### Debye temperature and Drude plasma energy for a set of crystals of space group P-3m1 that contain molybdenum

Calculations with PBEsol, performed in the unnamed code, yield the Debye temperature and Drude plasma energy of the 7 crystals of space group P-3m1 that contain molybdenum listed below.

```
crystal   elastic Debye temperature (K)  Drude plasma energy (eV)
TaMoC2                              630                      4.96
Ta2MoC3                             609                      6.34
HfMo2C3                             569                      4.87
TaMo2C2N                            564                      6.01
NbMo2                               429                      8.17
TaMo2                               380                      7.70
Nb2Mo                               324                      8.18
```

With respect to the Drude plasma energy, the extremes are Nb2Mo at 8.18 eV and HfMo2C3 at 4.87 eV. The Drude plasma energy and the Debye temperature tend to move in opposite directions across the table. A counterexample is provided by TaMoC2 and HfMo2C3. The Drude plasma energy is 4.96 eV for TaMoC2 and 4.87 eV for HfMo2C3, so that of TaMoC2 is higher. The Debye temperature is 630 K for TaMoC2 and 569 K for HfMo2C3, so that of TaMoC2 is higher. A mean Drude plasma energy of 5.54 eV is found for the 4 crystals that contain carbon, and one of 8.02 eV for the rest.